Change in volume per atom, substitution energy and distance to the site's neighbours of selected niobium-doped crystals

The change in volume per atom, substitution energy and distance to the site's neighbours of 9 niobium-doped crystals were determined by PET-MAD-S 1.6 calculations in UPET and are presented below.

```
crystal     crystal structure                                                               defect  change in volume (%)  substitution energy (eV)  mean distance to neighbours (Å)
Ti4O5                    I4/m                                           Nb-doped, cell of 36 atoms                   0.8                       1.3                           2.1511
HfTiC2                   R-3m                                           Nb-doped, cell of 28 atoms                   0.5                       0.4                           2.2314
TaMoN                  P4/nmm                                           Nb-doped, cell of 24 atoms                   0.1                      −0.1                           2.2390
TiTa3C3                   R3m                                           Nb-doped, cell of 28 atoms                   0.2                       0.0                           2.2534
ZrHf2Ti2N5               C2/m                                           Nb-doped, cell of 30 atoms                   0.7                       1.5                           2.2755
TiSi2                  P6_222                                           Nb-doped, cell of 27 atoms                   0.5                      −0.1                           2.6802
Ti2Pd                  I4/mmm                                           Nb-doped, cell of 27 atoms                   0.4                       0.4                           2.9538
Ta3Pb                   Pm-3n                                           Nb-doped, cell of 32 atoms                   0.0                      −0.2                           3.1097
LaSbTe                   Cmme  Nb-doped, +0.8% biaxial strain in the (110) plane, cell of 24 atoms                  −0.6                       3.4                           3.2298
```

The distance to the site's neighbours ranges from 2.1511 Å for Nb-doped Ti4O5 to 3.2298 Å for Nb-doped LaSbTe. The distance to the site's neighbours generally runs counter to the change in volume per atom, being smaller in crystals whose change in volume per atom is larger.

A counterexample is given by Nb-doped TiSi2 and Nb-doped TaMoN. With a change in volume per atom of 0.5 %, Nb-doped TiSi2 exceeds Nb-doped TaMoN (0.1 %) in this respect, but its distance to the site's neighbours, 2.6802 Å, is larger than the 2.2390 Å found for Nb-doped TaMoN. For the 6 entries that contain titanium, the mean distance to the site's neighbours amounts to 2.4242 Å, as against 2.8595 Å for the rest.

Only neutral defects are treated, and the energies are referenced to the pure elements as the source and sink of exchanged atoms.